The 14 crystals that contain hafnium considered here were each calculated with r2SCAN+D3(BJ), using the unnamed code, and their mean nearest-neighbour distance, density, formation energy and maximum zone-centre phonon frequency without LO shift are collected in the table.

```
crystal    structure  mean nearest-neighbour distance (Å)  density (g/cm³)  formation energy (eV/atom)  max. phonon at Γ, no LO shift (cm⁻¹)
HfTiSe6           Pm                               2.4929             6.43                      −1.064                                 333.3
HfGeO4          Cmmm                               1.9271             8.01                      −2.748                                 827.9
HfSnSe2S2       P3m1                               2.6034             5.94                      −1.113                                 332.3
KLaHf2O6       I-42m                               2.1816             7.75                      −3.569                                 819.2
HfTiS6            Pm                               2.2866             4.47                      −1.356                                 576.3
ZrHf3S8        P-3m1                               2.5422             5.44                      −1.889                                 336.3
HfSiS4      I4_1/amd                               2.1958             4.50                      −1.254                                 595.8
HfZnF6           R-3                               2.0040             5.40                      −3.505                                 645.5
La2MgHfO6        R-3                               2.1256             7.40                      −3.666                                 727.2
HfTiTe6           Pm                               2.8425             7.32                      −0.648                                 256.4
MgHfO3           R-3                               2.0277             7.34                      −3.452                                 681.6
HfTeSe          C2/m                               2.7361             7.53                      −1.266                                 206.5
ZrHfSe2S2       P3m1                               2.5936             5.68                      −1.725                                 326.8
HfZnO3           R-3                               2.0277             8.48                      −2.845                                 676.9
```

On the whole, a larger mean nearest-neighbour distance is accompanied by a lower maximum zone-centre phonon frequency without LO shift. An exception is KLaHf2O6. Its mean nearest-neighbour distance (2.1816 Å) is larger than that of HfZnF6 (2.0040 Å), yet its maximum zone-centre phonon frequency without LO shift, 819.2 cm⁻¹, is higher than the 645.5 cm⁻¹ of HfZnF6. Among the crystals in the table, HfGeO4 has the highest maximum zone-centre phonon frequency without LO shift, at 827.9 cm⁻¹, and HfTeSe has the lowest maximum zone-centre phonon frequency without LO shift, at 206.5 cm⁻¹.